Crystals of space group P6_3mc and their density, volume per atom and maximum zone-centre phonon frequency without LO shift

In this section we compare 9 crystals of space group P6_3mc. With PET-OMAD-S in UPET, we calculate their density, volume per atom and maximum zone-centre phonon frequency without LO shift, which the table lists. The column for mean atomic mass needs no calculation, since the formula alone determines it.

| crystal | density (g/cm³) | mean atomic mass (u) | volume per atom (Å³) | max. phonon at Γ, no LO shift (cm⁻¹) |
|---|---|---|---|---|
| SiC | 3.2 | 20.05 | 10.35 | 910.48 |
| KZnSb | 3.7 | 75.41 | 34.20 | 200.60 |
| NaCdP | 3.7 | 55.46 | 25.02 | 271.48 |
| Mg2Ni3O8 | 4.6 | 27.13 | 9.79 | 722.41 |
| KHgSb | 5.2 | 120.48 | 38.21 | 134.63 |
| Mg2Pd3O8 | 5.7 | 38.14 | 11.07 | 661.60 |
| ZnO | 5.7 | 40.69 | 11.80 | 536.25 |
| GeC | 5.9 | 42.32 | 11.89 | 762.35 |
| SnC | 6.8 | 65.36 | 15.94 | 642.21 |

Most crystals follow one pattern here: the higher the maximum zone-centre phonon frequency without LO shift, the lower the mean atomic mass. The trend breaks for GeC and Mg2Pd3O8. Although the maximum zone-centre phonon frequency without LO shift of GeC is higher (762.35 cm⁻¹, compared with 661.60 cm⁻¹ for Mg2Pd3O8), the mean atomic mass of GeC is higher (42.32 u, compared with 38.14 u).